Density and volume per atom of crystals of space group P-6m2

This table contains 11 crystals of space group P-6m2. Their density and volume per atom were not taken from experiment but calculated with PET-OMat-S in UPET 0.3.1. The column for the mean atomic mass is derived from the chemical formula of each crystal.

| crystal | density (g/cm³) | mean atomic mass (u) | volume per atom (Å³) |
|---|---|---|---|
| ZrMoC2 | 7.692 | 52.80 | 11.40 |
| Ti2TaSiC2 | 7.345 | 54.80 | 12.39 |
| Mn3Ga | 8.285 | 58.63 | 11.75 |
| Lu2GaInO6 | 8.001 | 63.05 | 13.09 |
| Cu6TeC | 7.526 | 65.11 | 14.37 |
| Ta2NbC3 | 10.234 | 81.81 | 13.27 |
| NiPd2RuGe2 | 10.073 | 86.31 | 14.23 |
| NiRu5 | 11.670 | 94.01 | 13.38 |
| IrRu3 | 14.748 | 123.86 | 13.95 |
| Mn3Pt2Re3 | 17.005 | 139.20 | 13.59 |
| Pt9Re | 20.660 | 194.19 | 15.61 |

The volume per atom ranges from 11.40 Å³ for ZrMoC2 to 15.61 Å³ for Pt9Re. For most crystals in the table, a higher mean atomic mass is accompanied by a larger volume per atom. One deviation is found for NiRu5 and Cu6TeC. The mean atomic mass is 94.01 u for NiRu5 and 65.11 u for Cu6TeC, while the volume per atom is 13.38 Å³ and 14.37 Å³, so the volume per atom of NiRu5 is smaller despite its higher mean atomic mass.